### Degree of spin polarisation near the Fermi level, maximum atomic spin moment and density of states near the Fermi level, calculated for crystals that contain arsenic

This brief covers 11 crystals that contain arsenic. Their degree of spin polarisation near the Fermi level, maximum atomic spin moment and density of states near the Fermi level were calculated with PBE, run in Quantum ESPRESSO.

| crystal | structure | degree of spin polarisation (%) | max. spin moment of an atom (μB) | DOS within 0.2 eV of the Fermi level (states/eV per atom) |
|---|---|---|---|---|
| Y2AlCo2As | P4mm | 22.58 | 0.241 | 0.88 |
| CaCo2As2 | I4/mmm | 20.29 | 0.687 | 0.56 |
| CrFeBAs | Pmn2_1 | 29.05 | 1.255 | 0.76 |
| TiFeAs | P-62m | 23.24 | 1.409 | 0.62 |
| MnCoAs2 | Pmn2_1 | 59.39 | 1.600 | 0.86 |
| BaCr2As2 | I4/mmm | 24.78 | 2.212 | 0.73 |
| CrFeAs | P-62m | 27.80 | 2.432 | 0.96 |
| Mn3Fe2RuAs3 | Amm2 | 39.12 | 3.195 | 0.45 |
| Mn2CuAuAs2 | P-4m2 | 0.20 | 3.434 | 0.46 |
| CrCuAs | P-62m | 44.21 | 3.479 | 0.44 |
| MnRuAs | P-62m | 39.77 | 3.605 | 0.44 |

On the whole, the density of states near the Fermi level falls as the maximum atomic spin moment rises. Compare CrFeAs with CaCo2As2: the maximum atomic spin moment is 2.432 μB against 0.687 μB, so larger for CrFeAs, while the density of states near the Fermi level of CrFeAs is higher, 0.96 states/eV per atom against 0.56 states/eV per atom. Averaged over the 3 crystals that contain cobalt, the maximum atomic spin moment is 0.843 μB. The remaining crystals average 2.628 μB.